Computed layer spacing, interlayer binding energy and density of states near the Fermi level in sheets that contain niobium

Here are the layer spacing, interlayer binding energy and density of states near the Fermi level I got for 6 sheets that contain niobium. All values were calculated in GPAW with PBE+D3(BJ).

| crystal | form | layer spacing (Å) | binding energy of the two layers (J/m²) | DOS within 0.2 eV of the Fermi level (states/eV per atom) |
|---|---|---|---|---|
| NbS2 | parallel, S over a hollow | 5.931 | 0.527 | 0.849 |
| NbSe2 | turned 180°, Se over a hollow | 6.129 | 0.612 | 0.863 |
| NbSeS | parallel, Se over Nb | 6.116 | 0.542 | 0.874 |
| NbTeSe | turned 180°, Se over Te | 7.051 | 0.410 | 1.031 |
| NbSO | turned 180°, O over Nb | 5.461 | 0.462 | 1.183 |
| NbBrN | turned 180°, Br over N | 5.885 | 0.413 | 1.216 |

The interlayer binding energy and the density of states near the Fermi level tended to move in opposite directions: where the interlayer binding energy was higher, the density of states near the Fermi level was mostly lower. One exception was NbSe2: its interlayer binding energy was higher than that of NbS2 (0.612 J/m² against 0.527 J/m²), yet its density of states near the Fermi level was higher (0.863 states/eV per atom against 0.849 states/eV per atom). NbSe2 had the highest interlayer binding energy in the table (0.612 J/m²), and NbTeSe had the lowest interlayer binding energy (0.410 J/m²).